Density of states near the Fermi level and surface energy of films with (101) faces

This brief collects calculated values of density of states near the Fermi level and surface energy for 17 films with (101) faces. All calculations were done with PBEsol in the unnamed code.

| crystal | crystal structure | film | DOS within 0.2 eV of the Fermi level (states/eV per atom) | surface energy (J/m²) |
|---|---|---|---|---|
| W2B(101) | I4/mcm | 5.4 Å | 0.7 | 3.69 |
| Ti4AlRu5(101) | P4/mmm | 11.9 Å | 0.4 | 3.21 |
| Nb8Au(101) | I4/mmm | 12.7 Å | 1.0 | 2.61 |
| Ti2Pd(101) | I4/mmm | 8.8 Å | 1.1 | 2.25 |
| Zr2Fe(101) | I4/mcm | 8.3 Å | 1.3 | 2.02 |
| Zr2Ga(101) | I4/mcm | 4.2 Å | 1.3 | 1.87 |
| PdPt(101) | P4/mmm | 11.2 Å | 1.9 | 1.78 |
| Sc2Sb(101) | P4/nmm | 7.3 Å | 1.3 | 1.55 |
| EuFe2As2(101) | I4/mmm | 11.0 Å | 1.5 | 1.52 |
| Th2Cu(101) | I4/mcm | 11.1 Å | 1.3 | 1.43 |
| Th2Al(101) | I4/mcm | 9.0 Å | 1.2 | 1.40 |
| VO2(101) | rutile | 7.2 Å | 0.3 | 1.09 |
| TiSb2(101) | I4/mcm | 4.3 Å | 0.9 | 1.09 |
| CoCuSn4(101) | P4/mmm | 3.6 Å | 0.8 | 0.74 |
| RbFe2Bi2(101) | I4/mmm | 7.0 Å | 0.8 | 0.66 |
| Tl2Au(101) | I4/mcm | 4.4 Å | 0.5 | 0.48 |
| FeBi2(101) | I4/mcm | 8.7 Å | 1.0 | 0.46 |

Across these entries, the density of states near the Fermi level and the surface energy vary without an evident pattern between them.